The table lists 12 films that contain antimony together with their maximum atomic spin moment and work function. All values were calculated with PBE in the unnamed code.

```
crystal          crystal structure                     film  max. spin moment of an atom (μB)  work function (eV)
CrSb(10-10)              NiAs type                    3.5 Å                             3.093                4.75
CrSb2(101)                  I4/mcm                    6.5 Å                             3.051                4.47
Fe3Ni2Sb10(001)                  –   8 Å, Ni at the surface                             1.575                4.41
Fe3Co2Sb10(001)                  –   8 Å, Co at the surface                             1.414                4.36
TiMnSbAs(11-20)               P3m1                    5.6 Å                             3.408                4.35
FeSb2(001)                       –   8 Å, Fe at the surface                             2.292                4.29
Mn2AlSb(100)                  P2_1                    9.9 Å                             3.255                4.26
Mn4Al2SbAs(100)                  –  10 Å, As at the surface                             3.287                4.20
MnCrAlSb(001)                 P2_1                    5.0 Å                             3.253                4.15
Mn4Al2PbSb(100)                  –  10 Å, Pb at the surface                             3.336                4.13
Mn4Al2BiSb(100)                  –  10 Å, Bi at the surface                             3.340                4.03
CaEuSb4(010)                     –   9 Å, Eu at the surface                             6.772                3.61
```

Look at the column for the maximum atomic spin moment. Its largest entry, 6.772 μB, is that of CaEuSb4(010). Its smallest entry, 1.414 μB, is that of Fe3Co2Sb10(001). A tendency appears when we sort by the maximum atomic spin moment. As the maximum atomic spin moment becomes larger, the work function mostly becomes smaller. TiMnSbAs(11-20) and MnCrAlSb(001) run against this tendency. Although TiMnSbAs(11-20) has the larger maximum atomic spin moment (3.408 μB, compared with 3.253 μB for MnCrAlSb(001)), its work function of 4.35 eV is larger than the 4.15 eV of MnCrAlSb(001). Of the crystals in the table, 3 contain iron. Their average maximum atomic spin moment is 1.760 μB. For the remaining crystals the average is 3.644 μB.